Computed maximum atomic spin moment and maximum gap near the Fermi level of sulfur-doped crystals

For 6 sulfur-doped crystals, maximum atomic spin moment and maximum gap near the Fermi level were calculated with LDA in VASP and are tabulated below.

```
crystal    crystal structure                                                              defect  max. spin moment of an atom (μB)  max. gap near the Fermi level (eV)
Li6VBr8                Fm-3m                                           S-doped, cell of 30 atoms                              2.21                                 1.1
RbKIBr                   R3m                                           S-doped, cell of 28 atoms                              0.45                                 3.4
BaCaCl2F2               P4mm                                           S-doped, cell of 24 atoms                              0.37                                 2.7
Cs2HgF4               I4/mmm  S-doped, −1.5% biaxial strain in the (001) plane, cell of 35 atoms                              0.31                                 1.8
Si2GeN4               P2_1/m                                           S-doped, cell of 28 atoms                              0.28                                 1.7
CsKHI                   P4mm                                           S-doped, cell of 32 atoms                              0.12                                 2.9
```

S-doped RbKIBr has the largest maximum gap near the Fermi level (3.4 eV), S-doped Li6VBr8 the smallest (1.1 eV). Sorting by maximum gap near the Fermi level reveals no consistent pattern in the maximum atomic spin moment.